The table lists 7 crystals that contain sulfur together with their volume per atom, transverse speed of sound and Poisson's ratio, as calculated with PET-OMat-S in UPET.

| crystal | structure | volume per atom (Å³) | transverse speed of sound (km/s) | Poisson's ratio |
|---|---|---|---|---|
| Pd3PtS4 | Fmmm | 19.2 | 1.853 | 0.3887 |
| SnS2 | Pa-3 | 21.8 | 2.170 | 0.3607 |
| CdPb2S3 | Immm | 25.0 | 1.760 | 0.3244 |
| Ge3SnS4 | Cmmm | 21.3 | 2.700 | 0.2870 |
| Be3Hg2Se3S2 | R3m | 20.8 | 2.250 | 0.2852 |
| Co2NiSn2S2 | C2/m | 16.0 | 2.554 | 0.2840 |
| LiScTeS | Pmm2 | 22.7 | 2.803 | 0.2487 |

The Poisson's ratio is highest for Pd3PtS4 and lowest for LiScTeS, with values of 0.3887 and 0.2487. Where the transverse speed of sound is higher, the Poisson's ratio is usually lower. The trend does not hold for Pd3PtS4 compared with CdPb2S3. With 1.853 km/s against 1.760 km/s, Pd3PtS4 has the higher transverse speed of sound, but its Poisson's ratio of 0.3887 is higher than that of CdPb2S3, which is 0.3244.